**Table of minimum direct gap, density and volume per atom for crystals that contain barium**

For this exercise we computed the minimum direct gap, density and volume per atom of 11 crystals that contain barium with r2SCAN+rVV10, using the unnamed code, and collected the results in the following table.

\begin{tabular}{lrrrr}
\hline
crystal & structure & minimum direct gap (eV) & density (g/cm³) & volume per atom (Å³) \\
\hline
Ba2TaGaO6 & Fm-3m & 4.464 & 7.95 & 12.98 \\
Ba2TaInO6 & Fm-3m & 4.862 & 7.80 & 14.18 \\
Ba2TaAlO6 & Fm-3m & 4.138 & 7.65 & 12.56 \\
Ba4TaNbAl2O12 & I4/mmm & 0.936 & 6.96 & 12.75 \\
Ba2ZrSnO6 & Fm-3m & 4.947 & 6.73 & 14.33 \\
Ba2TiSnO6 & Fm-3m & 3.503 & 6.72 & 13.28 \\
BaBiClO2 & Cmcm & 3.719 & 6.39 & 21.51 \\
BaSrZrSnO6 & F-43m & 5.170 & 6.29 & 14.02 \\
Ba5Br8Cl2 & P4/n & 4.848 & 4.51 & 34.31 \\
BaI2 & R-3m & 4.251 & 4.29 & 50.51 \\
BaMg2As2 & P-3m1 & 2.033 & 4.17 & 26.73 \\
\hline
\end{tabular}

The minimum direct gap ranges from 0.936 eV for Ba4TaNbAl2O12 up to 5.170 eV for BaSrZrSnO6. For this set of crystals, the minimum direct gap neither rises nor falls in any recognisable way with the volume per atom.